Results for films with (001) faces: work function and density of states near the Fermi level

The table lists the work function and density of states near the Fermi level of 17 films with (001) faces. All values come from calculations with rev-vdW-DF2 in CP2K. Before these calculations, a relaxation with PBEsol fixed the crystal structures.

| crystal | crystal structure | film | work function (eV) | DOS within 0.2 eV of the Fermi level (states/eV per atom) |
|---|---|---|---|---|
| AlCo(001) | P2_13 | 13.6 Å | 4.69 | 1.015 |
| PdSb2(001) | Pa-3 | 12.9 Å | 4.65 | 0.298 |
| VWC2(001) | – | 8 Å, W at the surface | 4.64 | 0.538 |
| WSi2(001) | I4/mmm | 3.9 Å | 4.63 | 1.090 |
| ZrVC2(001) | – | 8 Å, Zr at the surface | 4.61 | 0.480 |
| Ag(001) | fcc | 6.1 Å | 4.61 | 0.278 |
| W2MoSi6(001) | Fmmm | 13.6 Å | 4.60 | 0.404 |
| InAu3BiSb(001) | P2_1/m | 8.8 Å | 4.58 | 0.397 |
| Ta2NbSi6(001) | C222 | 6.6 Å | 4.55 | 0.849 |
| YP(001) | rock salt | 11.2 Å | 4.35 | 0.079 |
| PtBi2(001) | Pa-3 | 13.4 Å | 4.26 | 0.364 |
| TiSi(001) | Pnma | 9.9 Å | 4.25 | 0.837 |
| MoGe2(001) | Pnma | 12.8 Å | 4.15 | 0.376 |
| Ti4ZnAs4Se(001) | I4/mmm | 7.6 Å | 4.11 | 0.922 |
| Hf2TiN3(001) | Immm | 9.4 Å | 3.68 | 0.500 |
| Ti2N(001) | I4_1/amd | 4.4 Å | 3.51 | 0.558 |
| HfTa2C3(001) | Cmcm | 4.5 Å | 3.41 | 0.328 |

Of all entries, WSi2(001) has the highest density of states near the Fermi level (1.090 states/eV per atom) and YP(001) the lowest density of states near the Fermi level (0.079 states/eV per atom). Knowing the work function of a crystal here says little about its density of states near the Fermi level.

The mean density of states near the Fermi level is 0.795 states/eV per atom for the 4 crystals that contain silicon and 0.472 states/eV per atom for all other entries. The work function hardly differs between WSi2(001) and W2MoSi6(001), at 4.63 eV and 4.60 eV, while the density of states near the Fermi level differs clearly, at 1.090 states/eV per atom and 0.404 states/eV per atom.